Computed distance to the site's neighbours, substitution energy and change in volume per atom, tin-doped crystals

Below are 9 tin-doped crystals with their distance to the site's neighbours, substitution energy and change in volume per atom, all calculated with PET-MAD-S 1.6 using UPET 0.3.1.

```
crystal,crystal structure,defect,mean distance to neighbours (Å),substitution energy (eV),change in volume (%)
In3Pd2,P-3m1,"Sn-doped, cell of 30 atoms",3.032,0.32,0.24
InAg3,Cu3Au type,"Sn-doped, cell of 32 atoms",2.980,0.32,0.37
Si3Ge4,R3m,"Sn-doped, cell of 42 atoms",2.565,0.45,1.23
Al2GaIn3Sb6,P-4m2,"Sn-doped, cell of 24 atoms",2.837,0.62,0.37
Ti4AlGa3,Pmmm,"Sn-doped, cell of 32 atoms",2.871,0.63,1.74
Al2Cu,P-3m1,"Sn-doped, cell of 27 atoms",2.855,0.98,2.73
GaB3SbAs3,Pmm2,"Sn-doped, cell of 32 atoms",2.609,1.12,4.80
Y2AsBr3,P4/mmm,"Sn-doped, cell of 24 atoms",3.105,1.75,2.75
AlGa2As3,Imm2,"Sn-doped, +0.75% biaxial strain in the (001) plane, cell of 30 atoms",2.571,1.95,1.12
```

As a tendency, the change in volume per atom is larger where the substitution energy is higher. Compare Sn-doped AlGa2As3 and Sn-doped Al2Cu: Sn-doped AlGa2As3 has the higher substitution energy (1.95 eV, 0.98 eV), but the smaller change in volume per atom (1.12 %, 2.73 %). The change in volume per atom ranges from 0.24 % for Sn-doped In3Pd2 to 4.80 % for Sn-doped GaB3SbAs3.

Each defect is neutral, and its energy is taken for atoms exchanged with the pure elements.